# Calculated Fermi velocity and density of states near the Fermi level for crystals of three elements

Calculated data: Fermi velocity and density of states near the Fermi level of 9 crystals of three elements. Method: MS2. Program: GPAW 26.7.0. Structures were relaxed with PBEsol before these calculations. The mean atomic mass is given for reference. It follows directly from the formula.

| crystal | structure | mean Fermi velocity (×10⁵ m/s) | mean atomic mass (u) | DOS within 0.2 eV of the Fermi level (states/eV per atom) |
|---|---|---|---|---|
| AlCuAg | I4mm | 11.1 | 66.13 | 0.220 |
| CuAgSn | I4mm | 10.6 | 96.71 | 0.280 |
| Li2AgGe | F-43m | 9.7 | 48.59 | 0.262 |
| SiGeSn2 | Cm | 9.5 | 84.53 | 0.357 |
| AlCuAg | P3m1 | 9.3 | 66.13 | 0.301 |
| In2TeS | R-3m | 7.3 | 97.32 | 0.478 |
| ScAlAu2 | Heusler | 7.3 | 116.47 | 0.426 |
| HfInRh2 | Heusler | 3.3 | 124.78 | 0.838 |
| GaCuO2 | R3m | 1.9 | 41.32 | 0.353 |

AlCuAg (I4mm) has the highest Fermi velocity in the table, 11.1 ×10⁵ m/s. GaCuO2 has the lowest Fermi velocity, 1.9 ×10⁵ m/s. There is a tendency here. Crystals with a higher density of states near the Fermi level usually have a lower Fermi velocity. An example that breaks the trend is In2TeS, whose density of states near the Fermi level of 0.478 states/eV per atom is higher than the 0.353 states/eV per atom of GaCuO2, but whose Fermi velocity of 7.3 ×10⁵ m/s is higher than the 1.9 ×10⁵ m/s of GaCuO2. SiGeSn2 and GaCuO2 have nearly the same density of states near the Fermi level, 0.357 states/eV per atom and 0.353 states/eV per atom. Their Fermi velocity differs clearly: 9.5 ×10⁵ m/s for SiGeSn2, 1.9 ×10⁵ m/s for GaCuO2.